The table below lists the mean nearest-neighbour distance and minimum optical phonon frequency of 14 crystals that contain molybdenum, all calculated with MACE-MPA-0 in MACE.

| crystal | structure | mean nearest-neighbour distance (Å) | min. optical phonon at Γ (cm⁻¹) |
|---|---|---|---|
| MoSiGe | I4mm | 2.62 | 177.6 |
| WMoSi4 | Cmmm | 2.61 | 144.3 |
| Al2CoMo | P4/mmm | 2.52 | 113.2 |
| Al10WMo | P312 | 2.73 | 106.8 |
| Y6MoO12 | R-3 | 2.12 | 98.1 |
| WMo3N4 | P-3m1 | 2.16 | 95.7 |
| Nb2WMo | Pmm2 | 2.77 | 83.5 |
| Mo10Si3Ge3 | Fmm2 | 2.53 | 78.0 |
| Nb4MoCN4 | P3m1 | 2.21 | 77.3 |
| IrMoTe2Se2 | P2/m | 2.57 | 56.2 |
| CoPtMo2 | P3m1 | 2.62 | 38.1 |
| Mg2CrMoO8 | I-4m2 | 1.79 | −44.7 |
| Pt3Mo2 | P-3m1 | 2.77 | −78.1 |
| TaMoN2 | P4/mmm | 2.20 | −231.4 |

The minimum optical phonon frequency ranges from −231.4 cm⁻¹ for TaMoN2 up to 177.6 cm⁻¹ for MoSiGe. The minimum optical phonon frequency does not follow the mean nearest-neighbour distance in any clear way for these crystals. The mean nearest-neighbour distance is 2.21 Å for Nb4MoCN4 and 2.20 Å for TaMoN2, nearly the same. The minimum optical phonon frequency, however, is 77.3 cm⁻¹ for the first and −231.4 cm⁻¹ for the second. Of the crystals in the table, 3 contain silicon. Their mean minimum optical phonon frequency is 133.3 cm⁻¹, compared with 28.6 cm⁻¹ for all the others.

The table reports imaginary phonon frequencies as negative numbers. When such a negative frequency appears, we conclude that the structure, as set up here, is not stable.